### Computed change in volume per atom and gap between filled and empty levels for iron-doped crystals

For 12 iron-doped crystals, the table gives the change in volume per atom and gap between filled and empty levels obtained from PBE calculations in VASP.

```
crystal     crystal structure                      defect  change in volume (%)  gap between filled and empty levels (eV)
MgSbF5                 P2_1/c  Fe-doped, cell of 28 atoms                 1.485                                       0.5
Ga2NiO4                   R3m  Fe-doped, cell of 28 atoms                 0.541                                       0.0
MgO                 rock salt  Fe-doped, cell of 54 atoms                 0.301                                       0.0
Mg2NbAlO6                  R3  Fe-doped, cell of 40 atoms                 0.214                                       0.0
MgZnO2                  P-4m2  Fe-doped, cell of 32 atoms                 0.187                                       0.0
VCoSi            half-Heusler  Fe-doped, cell of 48 atoms                 0.109                                       0.0
Al2GaN3                    R3  Fe-doped, cell of 48 atoms                 0.058                                       1.2
Ba2HfTiO6               Fm-3m  Fe-doped, cell of 40 atoms                -1.690                                       0.0
BaSrZrTiO6              F-43m  Fe-doped, cell of 40 atoms                -1.853                                       0.0
SrTiO3                   P4mm  Fe-doped, cell of 30 atoms                -2.067                                       0.0
GaBP2                   P-4m2  Fe-doped, cell of 32 atoms                -2.419                                       0.2
CaSiSnO5                 C2/c  Fe-doped, cell of 32 atoms                -2.475                                       0.9
```

In this table, the gap between filled and empty levels and the change in volume per atom show no clear relation. The change in volume per atom ranges from -2.475 % for Fe-doped CaSiSnO5 to 1.485 % for Fe-doped MgSbF5. On average, the change in volume per atom is 0.547 % for the 4 crystals that contain magnesium and -1.224 % for the rest.